Results for films with (100) faces: ionisation energy, electron affinity, surface energy and band gap

The following table contains calculated values of the ionisation energy, electron affinity, surface energy and band gap for 16 films with (100) faces. The calculations were performed in VASP with PBEsol.

```
crystal          crystal structure    film  ionisation energy (eV)  electron affinity (eV)  surface energy (J/m²)  band gap (eV)
K2MgCl4(100)                I4/mmm   4.9 Å                     6.5                     1.7                  0.155          4.749
TiSnO4(100)                  I-4m2   3.8 Å                     7.8                     4.9                  0.673          2.890
ScInO3(100)                   C2/m  11.5 Å                     6.2                     4.2                  0.993          2.033
GaAlN2(100)                  P-4m2   7.9 Å                     5.6                     3.8                  2.190          1.798
AlGa2N3(100)                Cmc2_1   4.7 Å                     5.6                     4.1                  2.006          1.526
Ga2SeS(100)                 Pmn2_1   9.3 Å                     5.3                     4.0                  0.585          1.292
Cd3TeSeS(100)                 Imm2   8.7 Å                     5.4                     4.2                  0.308          1.176
La5As4P(100)                  Immm   4.3 Å                     3.5                     2.6                  1.028          0.922
YSc2InN4(100)               I4/mmm  11.6 Å                     3.8                     2.9                  1.040          0.895
LiSbTe2(100)               P-42_1m   7.3 Å                     5.1                     4.3                  0.287          0.822
ZnHg2Te2Se(100)               Imm2   6.6 Å                     5.0                     4.3                  0.232          0.769
TiAg4S4(100)                 I-42m   8.8 Å                     5.3                     4.8                  0.606          0.541
Pb5TeSe4(100)                 C2/m  18.9 Å                     4.5                     4.0                  0.447          0.478
Ca2ZnN2(100)                I4/mmm   3.6 Å                     1.9                     1.5                  0.947          0.451
RuPbO4(100)                P-42_1m   4.7 Å                     5.4                     5.2                  0.506          0.246
Al5As4P(100)                   I-4   8.9 Å                     4.8                     4.6                  1.354          0.197
```

The band gap ranges from 0.197 eV for Al5As4P(100) to 4.749 eV for K2MgCl4(100). In general, crystals with a larger band gap also have a higher ionisation energy, although the relation is not strict. The tendency is not followed by La5As4P(100) and RuPbO4(100). Here La5As4P(100) has the larger band gap, 0.922 eV compared with 0.246 eV, while its ionisation energy of 3.5 eV is lower than the value of 5.4 eV for RuPbO4(100).